Computed defect formation energy and density of states near the Fermi level for point defects in crystals that contain germanium

For 10 point defects in crystals that contain germanium, the defect formation energy and density of states near the Fermi level come from calculations with r2SCAN in VASP. The table collects them.

| crystal | crystal structure | defect | defect formation energy (eV) | DOS within 0.4 eV of the Fermi level (states/eV per atom) |
|---|---|---|---|---|
| Ge5Sn | P3m1 | Sn-on-Ge antisite (site 2 of 5), cell of 24 atoms | −0.115 | 0.051 |
| SnGeSiC | P6_3mc | Si-on-Sn antisite, cell of 32 atoms | 0.034 | 0.067 |
| Si4GeC | P3m1 | Si-on-Ge antisite, cell of 24 atoms | −0.159 | 0.093 |
| Si3Ge7C4 | R3m | C vacancy (site 3 of 4), cell of 41 atoms | 0.412 | 0.221 |
| PdGe | Pnma | Ge vacancy, cell of 31 atoms | 1.173 | 0.282 |
| W4Si7Ge | Amm2 | Si vacancy (site 4 of 5), cell of 35 atoms | 2.487 | 0.286 |
| LaCuAuGe2 | I-4m2 | Au-on-La antisite, cell of 25 atoms | 4.710 | 0.311 |
| Pd5GeSn | P4/mmm | Sn-on-Pd antisite (12-fold site), cell of 28 atoms | 1.784 | 0.317 |
| Ni2Pt2SiGe3 | Pm | Ge-on-Ni antisite (next to 4 Ge, 4 Pt and 2 Si), cell of 32 atoms | 2.588 | 0.344 |
| Ta5Ge3 | I4/mcm | Ta vacancy (4-fold site), cell of 31 atoms | 1.598 | 0.346 |

The defect formation energy ranges from −0.159 eV for the Si-on-Ge antisite in Si4GeC to 4.710 eV for the Au-on-La antisite in LaCuAuGe2. In general, a higher defect formation energy goes with a higher density of states near the Fermi level.

Compare the Au-on-La antisite in LaCuAuGe2 with the Ta vacancy in Ta5Ge3. The defect formation energy is 4.710 eV for the Au-on-La antisite in LaCuAuGe2 and 1.598 eV for the Ta vacancy in Ta5Ge3. The density of states near the Fermi level is 0.311 states/eV per atom for the Au-on-La antisite in LaCuAuGe2 and 0.346 states/eV per atom for the Ta vacancy in Ta5Ge3, so it is lower for the crystal with the higher defect formation energy. Of the crystals in the table, 3 contain carbon. They average 0.096 eV in defect formation energy. The remaining crystals average 2.032 eV. The defect energies are for neutral defects. Atoms are exchanged with the pure elements.